## Computed band gaps for a set of crystals of space group I-42d

For 16 crystals of space group I-42d, the band gaps were calculated with G0W0@PBE in VASP, and the table gathers the results. All geometries had first been relaxed with PBEsol, a different method from the one used here. No calculation is behind the mean atomic mass. The formula of each crystal determines it.

<table>
<tr><th>crystal</th><th>mean atomic mass (u)</th><th>band gap (eV)</th></tr>
<tr><td>SiO2</td><td>20.0</td><td>8.93</td></tr>
<tr><td>GeO2</td><td>34.9</td><td>6.49</td></tr>
<tr><td>NaPN2</td><td>20.5</td><td>6.48</td></tr>
<tr><td>BeSiN2</td><td>16.3</td><td>5.05</td></tr>
<tr><td>MgSiN2</td><td>20.1</td><td>4.89</td></tr>
<tr><td>SnO2</td><td>50.2</td><td>4.26</td></tr>
<tr><td>SiSe2</td><td>62.0</td><td>3.35</td></tr>
<tr><td>LiAlTe2</td><td>72.3</td><td>3.23</td></tr>
<tr><td>RbInS2</td><td>66.1</td><td>3.19</td></tr>
<tr><td>InBN2</td><td>38.4</td><td>2.86</td></tr>
<tr><td>ScInN2</td><td>46.9</td><td>2.66</td></tr>
<tr><td>CuPN2</td><td>30.6</td><td>2.61</td></tr>
<tr><td>LiGaTe2</td><td>83.0</td><td>2.60</td></tr>
<tr><td>LiInTe2</td><td>94.2</td><td>2.39</td></tr>
<tr><td>GeSe2</td><td>76.9</td><td>2.37</td></tr>
<tr><td>MgSnN2</td><td>42.8</td><td>1.88</td></tr>
</table>

In most rows, band gap and mean atomic mass pull in opposite directions: a larger band gap usually comes with a lower mean atomic mass. One pair that goes against it is SnO2 and CuPN2. Although SnO2 has the larger band gap, 4.26 eV compared with 2.61 eV, its mean atomic mass of 50.2 u is higher than the 30.6 u of CuPN2. The band gap of CuPN2 is 2.61 eV, almost that of LiGaTe2, 2.60 eV. Their mean atomic masses, 30.6 u and 83.0 u, are clearly apart.